# Formation energy, band gap, volume per atom and minimum optical phonon frequency for crystals that contain chlorine

For 7 crystals that contain chlorine, the formation energy, band gap, volume per atom and minimum optical phonon frequency were calculated with r2SCAN in the unnamed code. The values are given below.

\begin{tabular}{lrrrrr}
\hline
crystal & structure & formation energy (eV/atom) & band gap (eV) & volume per atom (Å³) & min. optical phonon at Γ (cm⁻¹) \\
\hline
Cd2SbCl & R3m & -0.424 & 0.00 & 33.275 & 13.46 \\
Ag3Br2Cl & P-3m1 & -0.577 & 1.31 & 23.213 & 37.31 \\
In2ICl & P4/mmm & -0.716 & 1.04 & 38.347 & -71.61 \\
KIn2Cl3 & Immm & -1.350 & 2.45 & 32.120 & -80.06 \\
KSn2Cl5 & I4/mcm & -1.445 & 3.25 & 28.308 & -34.70 \\
CaClF & P6\_3/mmc & -3.448 & 6.23 & 18.064 & 82.88 \\
Ba4ClF7 & Pm & -3.941 & 6.72 & 20.601 & 35.36 \\
\hline
\end{tabular}

The band gap and the formation energy tend to move in opposite directions. Against the tendency, the formation energy of Ag3Br2Cl is higher than that of In2ICl (-0.577 eV/atom against -0.716 eV/atom), although Ag3Br2Cl has the larger band gap (1.31 eV against 1.04 eV). Ba4ClF7 has the largest band gap (6.72 eV) and Cd2SbCl the smallest band gap (0.00 eV). In the phonon table, imaginary frequencies are listed as negative values. A negative frequency indicates that the structure is not stable in the form computed.